Density of states near the Fermi level and work function of sheets that contain selenium

Values of density of states near the Fermi level and work function were computed with PBEsol in CP2K 2026.2 for 8 sheets that contain selenium. They are listed below.

```
crystal    DOS within 0.2 eV of the Fermi level (states/eV per atom)  work function (eV)
Ga2Te2Se                                                        0.40               4.538
TiSnSe2S2                                                       0.22               6.148
VSnSe4                                                          0.47               5.496
TaSnSe2S2                                                       0.49               5.379
W3Se4                                                           0.43               4.464
Nb3Se2S4                                                        0.80               5.993
Ru3Se4                                                          0.75               4.191
Nb2PdSe6                                                        0.21               5.189
```

A clear trend of the work function with the density of states near the Fermi level is not found for these crystals. Of all crystals in the table, TiSnSe2S2 has the largest work function, at 6.148 eV. Ru3Se4 has the smallest, at 4.191 eV.